### Calculated density and volume per atom, crystals of four elements

8 crystals of four elements, each with its density and volume per atom. The numbers come from my PBE+D3 calculations in VASP 6.6.1.

| crystal | structure | density (g/cm³) | volume per atom (Å³) |
|---|---|---|---|
| Ba2SnPbO6 | P4/mmm | 7.5 | 15.5 |
| Sr6SnPbO2 | P4/mmm | 5.4 | 27.2 |
| CdHgTeSe | Pmm2 | 6.8 | 31.9 |
| Ag6AsPO8 | P23 | 6.4 | 14.3 |
| Cu2ZnSnS4 | I-4 | 4.6 | 19.8 |
| Cd4Te2SeS | Pmm2 | 5.5 | 30.6 |
| Cu2ZnSnS4 | Pmn2_1 | 4.6 | 19.8 |
| In3SbAsP | P3m1 | 5.3 | 30.0 |

The volume per atom is largest for CdHgTeSe, with 31.9 Å³, and smallest for Ag6AsPO8, with 14.3 Å³. There is no obvious link between the volume per atom and the density in these data. Mean atomic mass in u, divided by volume per atom in Å³, and multiplied by 1.6605, gives the density in g/cm³. I split the table: 3 crystals contain oxygen, with a mean volume per atom of 19.0 Å³. The rest have a mean of 26.4 Å³.